## Point defects in crystals that contain platinum compared by maximum gap near the Fermi level, defect formation energy and maximum shift of a host atom

Computed with PBEsol (GPAW 26.7.0): maximum gap near the Fermi level, defect formation energy and maximum shift of a host atom for 9 point defects in crystals that contain platinum.

| crystal | crystal structure | defect | max. gap near the Fermi level (eV) | defect formation energy (eV) | max. shift of a host atom (Å) |
|---|---|---|---|---|---|
| PtSeS | – | Pt-on-S antisite, sheet, cell of 36 atoms | 1.4 | 2.27 | 0.029 |
| NiPtF6 | R-3 | H interstitial, cell of 33 atoms | 0.6 | 0.18 | 0.268 |
| TiPtGe | I-4m2 | Ti-on-Ge antisite, +0.8% biaxial strain in the (001) plane, cell of 24 atoms | 0.5 | 2.12 | 0.075 |
| PtP2 | Pa-3 | Li interstitial, cell of 25 atoms | 1.0 | 1.79 | 0.306 |
| ZrPtSi | half-Heusler | Cu interstitial, cell of 25 atoms | 0.6 | 1.35 | 0.052 |
| PtSnSeS3 | Ima2 | Se-on-S antisite (next to 2 Pt and 1 Sn), cell of 24 atoms | 0.3 | 0.12 | 0.045 |
| PtS | P4_2/mmc | Pt vacancy, +1.5% biaxial strain in the (001) plane, cell of 31 atoms | 0.5 | 2.28 | 0.138 |
| Ti4PdPt3Ge4 | P-43m | Pt vacancy, cell of 23 atoms | 0.5 | 3.15 | 0.212 |
| K2PtF6 | P-3m1 | K vacancy, cell of 26 atoms | 2.6 | 5.33 | 0.164 |

The Li interstitial in PtP2 has the largest maximum shift of a host atom (0.306 Å), the Pt-on-S antisite in PtSeS the smallest (0.029 Å). I see no consistent link between the maximum shift of a host atom and the maximum gap near the Fermi level in these data. The maximum shift of a host atom averages 0.071 Å over the 3 crystals that contain sulfur and 0.179 Å over the rest. Defect energies here are for neutral defects, with atoms exchanged with the pure elements.